# Electron affinity, ionisation energy and band gap of selected sheets that contain iodine

Using GPAW at the PBE+D3(BJ) level, the electron affinity, ionisation energy and band gap were obtained for 15 sheets that contain iodine. They are listed below.

| crystal | form | electron affinity (eV) | ionisation energy (eV) | band gap (eV) |
|---|---|---|---|---|
| LiAuI4 | single layer | 5.22 | 6.057 | 0.834 |
| TeI | 2 layers | 4.70 | 5.383 | 0.687 |
| HgI2 | 3 layers | 4.62 | 5.987 | 1.371 |
| NbI2O | single layer | 4.44 | 5.242 | 0.802 |
| CrI2 | single layer | 4.25 | 4.439 | 0.194 |
| Cd2I3Cl | 2 layers | 4.20 | 6.293 | 2.089 |
| InTeI | 2 layers | 4.16 | 5.991 | 1.834 |
| AsI3 | 3 layers | 4.05 | 6.040 | 1.993 |
| AgI | 3 layers | 3.98 | 5.453 | 1.476 |
| CdGeI4 | 2 layers | 3.96 | 5.848 | 1.892 |
| MgCdI4 | 2 layers | 3.94 | 6.244 | 2.300 |
| YSbI6 | single layer | 3.48 | 6.238 | 2.758 |
| CuAgI2 | single layer | 3.34 | 5.023 | 1.688 |
| NaGeI3 | 2 layers | 3.33 | 5.935 | 2.610 |
| MgI2 | 3 layers | 2.73 | 6.330 | 3.604 |

Of all the entries, MgI2 has the largest band gap, at 3.604 eV. The smallest is that of CrI2, at 0.194 eV. The band gap tends to fall as the electron affinity rises. Cd2I3Cl and CuAgI2 go against this: Cd2I3Cl has the larger electron affinity (4.20 eV against 3.34 eV), yet its band gap is larger (2.089 eV against 1.688 eV).